Rhodium-doped crystals, with calculated distance to the site's neighbours, change in volume per atom, maximum atomic spin moment and maximum gap near the Fermi level

Below are 9 rhodium-doped crystals. For each, the table gives distance to the site's neighbours, change in volume per atom, maximum atomic spin moment and maximum gap near the Fermi level as calculated with HSE06 in the unnamed code.

| crystal | crystal structure | defect | mean distance to neighbours (Å) | change in volume (%) | max. spin moment of an atom (μB) | max. gap near the Fermi level (eV) |
|---|---|---|---|---|---|---|
| WO3 | P4/ncc | Rh-doped, cell of 32 atoms | 1.86 | -0.558 | 1.1 | 0.21 |
| SnS | Pnma | Rh-doped, cell of 32 atoms | 2.41 | -2.281 | 0.6 | 0.68 |
| GaFe2AgTe4 | I-42m | Rh-doped, cell of 32 atoms | 2.65 | -0.497 | 3.6 | 1.20 |
| Si3N4 | P6_3/m | Rh-doped, cell of 42 atoms | 1.94 | 1.213 | 0.4 | 1.88 |
| ZnS | wurtzite | Rh-doped, cell of 36 atoms | 2.39 | 0.411 | 1.9 | 2.10 |
| ZrO2 | P4_2/nmc | Rh-doped, cell of 48 atoms | 1.97 | 0.361 | 0.6 | 2.40 |
| SrTiO3 | I4/mcm | Rh-doped, cell of 40 atoms | 2.73 | -1.082 | 2.4 | 2.79 |
| BiFeO3 | R3c | Rh-doped, cell of 40 atoms | 2.13 | -2.575 | 4.1 | 3.08 |
| SiN2 | Pa-3 | Rh-doped, cell of 48 atoms | 1.98 | 1.733 | 0.5 | 3.86 |

Maximum gap near the Fermi level says little about change in volume per atom in this set. No clear pattern shows.